# The volume per atom and shear modulus of crystals of space group P-43m

The table lists the volume per atom and shear modulus of 19 crystals of space group P-43m. All values were calculated with MACE-MPA-0 in MACE.

```
crystal      volume per atom (Å³)  shear modulus (GPa)
B4AsP3                     12.151                100.6
Hf3TiNi4Si4                15.587                 76.3
HfTi3Ni4Si4                14.825                 74.3
Ti4Pt4Si3Ge                17.345                 60.8
Ta3SiC4                    12.889                 49.5
Sc4PdPt3Sb4                21.588                 46.7
Ti4Pt4Sn3Pb                20.402                 44.8
Li4Mg4AsP3                 18.422                 37.9
Mg3CdO4                    13.299                 36.3
GaIn3P4                    25.205                 31.3
Al4Sb3As                   28.103                 26.7
In4AsP3                    27.369                 26.3
Ga3InAs4                   25.275                 25.3
LaZn3O4                    14.873                 17.7
Nb2Cd3As4                  24.754                 17.0
Cd4SeS3                    27.220                 13.8
Mg3Sb2P4                   25.534                 13.7
In7Ag4Sn                   25.415                 12.3
Li3NbS4                    29.058                  8.9
```

Of all entries, the shear modulus of B4AsP3 is highest (100.6 GPa). That of Li3NbS4 is lowest (8.9 GPa). In most cases, a higher shear modulus goes with a smaller volume per atom. Exceptions may occur. Sc4PdPt3Sb4 is an exception. Its shear modulus is higher than that of LaZn3O4 (46.7 GPa against 17.7 GPa). Yet its volume per atom, 21.588 Å³, is larger than that of LaZn3O4, 14.873 Å³.